The surface energy, electron affinity, ionisation energy and minimum direct gap of 9 films that contain aluminium were computed at the r2SCAN level with GPAW 26.7.0. The table below collects the results.

| crystal | crystal structure | film | surface energy (J/m²) | electron affinity (eV) | ionisation energy (eV) | minimum direct gap (eV) |
|---|---|---|---|---|---|---|
| AlInTl2Se4(100) | I-42m | 8.0 Å | 0.191 | 4.79 | 6.14 | 1.47 |
| Al4Sb2AsP(010) | Cm | 10.4 Å | 0.662 | 4.41 | 5.22 | 1.11 |
| AlGa2Sb3(11-20) | P3m1 | 8.8 Å | 0.585 | 3.95 | 4.89 | 1.38 |
| AlB3P2N2(010) | Cm | 7.6 Å | 0.617 | 3.92 | 4.98 | 1.30 |
| Al6SbAs3P2(010) | Cm | 18.2 Å | 0.777 | 3.68 | 5.35 | 1.77 |
| AlGa2Sb2As(11-20) | P3m1 | 4.2 Å | 0.477 | 3.65 | 5.34 | 1.83 |
| NaAlSi(100) | P4/nmm | 12.3 Å | 0.667 | 3.26 | 3.43 | 0.24 |
| YAlO3(11-20) | R-3c | 10.6 Å | 1.507 | 2.04 | 6.80 | 4.76 |
| Al2Si2O7(001) | C2/c | 8.8 Å | 1.620 | 1.47 | 6.97 | 5.56 |

As a tendency, the electron affinity was smaller for crystals with a higher surface energy. Al4Sb2AsP(010) and AlGa2Sb2As(11-20) did not follow this tendency. Al4Sb2AsP(010) had the higher surface energy of the two (0.662 J/m² against 0.477 J/m²), but its electron affinity of 4.41 eV was larger than the 3.65 eV of AlGa2Sb2As(11-20). AlInTl2Se4(100) had the largest electron affinity in the table (4.79 eV), and Al2Si2O7(001) had the smallest electron affinity (1.47 eV).